Calculations with revPBE in SIESTA 5.4.2 gave the mean nearest-neighbour distances shown below for 9 crystals of four elements. The mean atomic mass is not a calculated result. It follows from the chemical formula.

```
crystal      structure  mean nearest-neighbour distance (Å)  mean atomic mass (u)
CdSi2SnO7           C2                                1.748                    36
ScAlCu2O4        P-3m1                                1.926                    33
LuScTa2O8           P2                                1.980                    59
LuYTa2O8            P2                                1.991                    63
CaTi2PbO6         Cmcm                                2.107                    44
ZrTiPb2O6        Fm-3m                                2.184                    65
InAgPCl           P3m1                                2.536                    72
CuBiTeSe        Pmc2_1                                2.597                   120
Zr3Ti4TaSi8       Pmm2                                2.654                    54
```

As a rule, the mean nearest-neighbour distance is larger for the crystals whose mean atomic mass is higher. The tendency does not hold for ZrTiPb2O6 and Zr3Ti4TaSi8. Although ZrTiPb2O6 has the higher mean atomic mass, 65 u against 54 u, its mean nearest-neighbour distance of 2.184 Å is smaller than the 2.654 Å of Zr3Ti4TaSi8. Of all entries, Zr3Ti4TaSi8 has the largest mean nearest-neighbour distance (2.654 Å). The smallest belongs to CdSi2SnO7 (1.748 Å).

These calculations do not show whether all of these crystals can be made. Some exist only on paper.